This table gives the volume per atom, density and formation energy of 10 crystals that contain hafnium as calculated with PBEsol in VASP. Unlike the other columns, the mean atomic mass needs no calculation. It is fixed by the chemical formula.

| crystal | structure | volume per atom (Å³) | density (g/cm³) | mean atomic mass (u) | formation energy (eV/atom) |
|---|---|---|---|---|---|
| Zr2HfTiS8 | P-42m | 19.43 | 4.7 | 55.4 | -1.32 |
| Sr2HfNbO6 | I4/m | 13.18 | 6.8 | 54.3 | -3.21 |
| Zr2HfNbO8 | Pmm2 | 10.81 | 7.4 | 48.5 | -3.29 |
| Hf2Al3Cu | Cm | 16.63 | 8.3 | 83.6 | -0.40 |
| HfTiC | Cmmm | 14.38 | 9.2 | 79.5 | -0.69 |
| Sc2Hf2CuAg3 | I4mm | 18.47 | 9.4 | 104.3 | -0.11 |
| Hf3TiC4 | Pm-3m | 11.71 | 11.2 | 78.9 | -0.96 |
| Hf3Al2W3C4 | P3m1 | 13.43 | 12.3 | 99.1 | -0.38 |
| Hf2CoCu | P4/mmm | 15.58 | 12.8 | 119.9 | -0.26 |
| HfRe2 | P6_3/mmc | 16.81 | 18.1 | 183.6 | -0.39 |

In most pairs of crystals, the one with the higher mean atomic mass also has the higher formation energy. Compare HfRe2 with Sc2Hf2CuAg3: although HfRe2 has the higher mean atomic mass, 183.6 u as opposed to 104.3 u, its formation energy (-0.39 eV/atom) is lower than that of Sc2Hf2CuAg3 (-0.11 eV/atom).

It should be kept in mind that some of these crystals exist only on paper, and calculations like these do not show whether they can be made.